Computed density and volume per atom of crystals that contain phosphorus

For 6 crystals that contain phosphorus, we calculated the density and volume per atom with revPBE+D4, using VASP 6.6.1. The results are collected in the table. The mean atomic mass in the table is not a result of the calculations. It follows directly from the chemical formula.

```
crystal    structure  density (g/cm³)  volume per atom (Å³)  mean atomic mass (u)
BP          wurtzite            3.114                  11.1                 20.89
BP       zinc blende            3.117                  11.1                 20.89
GaP         wurtzite            4.231                  19.8                 50.35
GaP      zinc blende            4.244                  19.7                 50.35
InP      zinc blende            4.760                  25.4                 72.90
InP        rock salt            5.995                  20.2                 72.90
```

On the whole, the density rises with the mean atomic mass: where the mean atomic mass is higher, the density is mostly higher too. With 5.995 g/cm³, the density of InP (rock salt) is the highest in this table. The density of BP (wurtzite), 3.114 g/cm³, is the lowest.